# Crystals of three elements compared by elastic constant C13 and mean nearest-neighbour distance

The table lists elastic constant C13 and mean nearest-neighbour distance for 8 crystals of three elements, all calculated at the PET-OMAD-S level with UPET.

```
crystal,C13 (GPa),mean nearest-neighbour distance (Å)
Nb5CN4 (R-3m),231.70,2.1808
HfTaC (R3m),98.26,2.1969
Cd3TeSe2 (P-3m1),50.47,2.8525
In3Sb2As (I-4m2),36.31,2.7414
Hg3Te2S (P3m1),30.59,2.6803
CaMoSe4 (I4_1/a),29.36,2.4334
Na2Mg5Sn3 (I4/mmm),22.07,2.9774
KCuTe (P6_3/mmc),9.73,2.8861
```

Broadly, where the elastic constant C13 is higher, the mean nearest-neighbour distance is smaller. Not every pair fits. Cd3TeSe2 has 50.47 GPa for the elastic constant C13 and CaMoSe4 has 29.36 GPa, but the mean nearest-neighbour distance of Cd3TeSe2 (2.8525 Å) is larger than that of CaMoSe4 (2.4334 Å). Of all entries, Na2Mg5Sn3 has the largest mean nearest-neighbour distance (2.9774 Å) and Nb5CN4 the smallest (2.1808 Å).